**Point defects in crystals that contain lithium compared by maximum shift of a host atom and defect formation energy**

We calculate the maximum shift of a host atom and defect formation energy of 14 point defects in crystals that contain lithium with PET-OMat-S+D3(BJ) in UPET and collect the values in the table below.

```
crystal,crystal structure,defect,max. shift of a host atom (Å),defect formation energy (eV)
Li5BrCl4,I4/mmm,"Li vacancy (next to 6 Cl), cell of 49 atoms",0.28,2.969
LiAgAu2I8,P-1,"I vacancy (next to 1 Au and 2 Li), cell of 23 atoms",0.47,1.423
LiC,Immm,"Li vacancy, −1.2% biaxial strain in the (001) plane, cell of 31 atoms",0.22,3.043
LiInTe2,I-42d,"Li interstitial, cell of 33 atoms",0.15,-0.942
LiInSe2,Pna2_1,"Li-on-In antisite, cell of 32 atoms",0.13,1.871
LiGaS2,P3m1,"Ga vacancy, cell of 35 atoms",0.89,4.298
SrLiTiH6,F-43m,"Sr vacancy, cell of 35 atoms",0.48,1.825
Li2GeTeO6,R3,"Te-on-Li antisite (3-fold site), cell of 40 atoms",0.33,5.581
LiH3CS3,Pna2_1,"C vacancy, cell of 63 atoms",1.62,-0.386
LiAlO2,P4_12_12,"Al vacancy, cell of 31 atoms",0.29,13.032
Li3Sb,P6_3/mmc,"Li vacancy (11-fold site), +2.4% biaxial strain in the (0001) plane, cell of 23 atoms",0.23,0.837
LiNbO3,R3c,"Nb vacancy, cell of 39 atoms",0.53,16.657
Li5TiP3,C2/c,"Li-on-Ti antisite, cell of 36 atoms",0.17,3.363
LiAlS2,P3m1,"Li vacancy, cell of 35 atoms",0.20,3.349
```

The Li interstitial in LiInTe2 shows the lowest defect formation energy, −0.942 eV, and the Nb vacancy in LiNbO3 the highest, 16.657 eV. Across these crystals, the defect formation energy does not follow the maximum shift of a host atom in any clear way. The mean defect formation energy is 11.757 eV for the 3 crystals that contain oxygen and 1.968 eV for all others.

Each defect is neutral, and its energy counts the exchanged atoms against the pure elements.